**Mean nearest-neighbour distance and bulk modulus across a set of crystals that contain tin**

We calculated the mean nearest-neighbour distance and bulk modulus of 9 crystals that contain tin with PBE, running the calculations in GPAW 26.7.0. The table gathers the results. The mean atomic mass was not calculated in the usual sense. You can get it from the formula alone.

```json
[
  {"crystal": "Sn3As4 (P-43m)", "mean nearest-neighbour distance (Å)": 2.6825, "bulk modulus (GPa)": 36.01, "mean atomic mass (u)": 93.69},
  {"crystal": "SnH2 (fluorite)", "mean nearest-neighbour distance (Å)": 2.3262, "bulk modulus (GPa)": 38.84, "mean atomic mass (u)": 40.24},
  {"crystal": "GeSn (Pmma)", "mean nearest-neighbour distance (Å)": 2.6330, "bulk modulus (GPa)": 45.22, "mean atomic mass (u)": 95.67},
  {"crystal": "LiScSn (half-Heusler)", "mean nearest-neighbour distance (Å)": 2.7400, "bulk modulus (GPa)": 52.56, "mean atomic mass (u)": 56.87},
  {"crystal": "LaSn3 (Cu3Au type)", "mean nearest-neighbour distance (Å)": 3.4042, "bulk modulus (GPa)": 55.78, "mean atomic mass (u)": 123.76},
  {"crystal": "Ge4SnC (P3m1)", "mean nearest-neighbour distance (Å)": 2.3045, "bulk modulus (GPa)": 62.47, "mean atomic mass (u)": 70.21},
  {"crystal": "Cu2AgSn (Heusler)", "mean nearest-neighbour distance (Å)": 2.7642, "bulk modulus (GPa)": 95.29, "mean atomic mass (u)": 88.42},
  {"crystal": "ZnCdSn2O6 (R3)", "mean nearest-neighbour distance (Å)": 2.0821, "bulk modulus (GPa)": 130.01, "mean atomic mass (u)": 51.12},
  {"crystal": "BaCaSn2O6 (Fm-3m)", "mean nearest-neighbour distance (Å)": 2.2293, "bulk modulus (GPa)": 143.33, "mean atomic mass (u)": 51.08}
]
```

Scanning the mean nearest-neighbour distance column, you will find the largest value for LaSn3, at 3.4042 Å, and the smallest for ZnCdSn2O6, at 2.0821 Å. There is a tendency here, though not a strict law. A larger mean nearest-neighbour distance generally goes with a higher mean atomic mass. Not every pair follows this rule. SnH2 has a larger mean nearest-neighbour distance than ZnCdSn2O6 (2.3262 Å against 2.0821 Å), yet its mean atomic mass is lower: 40.24 u against 51.12 u.